## Crystals of three elements, calculated degree of spin polarisation near the Fermi level and density of states near the Fermi level

The following values of degree of spin polarisation near the Fermi level and density of states near the Fermi level were calculated for 10 crystals of three elements with LDA, using SIESTA. Structural relaxation preceded these calculations and was carried out with PBE+D3(BJ). The column of mean atomic mass follows from composition alone.

\begin{tabular}{lrrr}
\hline
crystal & degree of spin polarisation (\%) & DOS within 0.2 eV of the Fermi level (states/eV per atom) & mean atomic mass (u) \\
\hline
VPtTe4 (C2/m) & 43.95 & 0.603 & 126 \\
HfVTe4 (P2/m) & 58.97 & 0.568 & 123 \\
VSnTe4 (P3m1) & 52.01 & 0.775 & 113 \\
Hf2VSe6 (C2/m) & 77.39 & 0.554 & 98 \\
MoSbF (P-6m2) & 39.91 & 0.859 & 79 \\
MoAsF (P-6m2) & 32.80 & 0.794 & 63 \\
HfVS4 (P2/m) & 68.84 & 0.535 & 60 \\
VSbS4 (P-6m2) & 25.07 & 0.648 & 50 \\
MoPF (P-6m2) & 28.21 & 0.870 & 49 \\
LiTi3O6 (P-3m1) & 69.76 & 0.561 & 25 \\
\hline
\end{tabular}

As a rule, though with exceptions, the crystals with a higher density of states near the Fermi level have a lower degree of spin polarisation near the Fermi level. The tendency does not hold for MoSbF and VSbS4. Although MoSbF has the higher density of states near the Fermi level, 0.859 states/eV per atom compared with 0.648 states/eV per atom, its degree of spin polarisation near the Fermi level of 39.91 % is higher than the 25.07 % of VSbS4.

Moving down the group in the series MoPF 28.21 %, MoAsF 32.80 %, MoSbF 39.91 %, the degree of spin polarisation near the Fermi level grows at each step. For the 3 crystals that contain hafnium, the mean degree of spin polarisation near the Fermi level is 68.40 %. For the remaining crystals it is 41.67 %.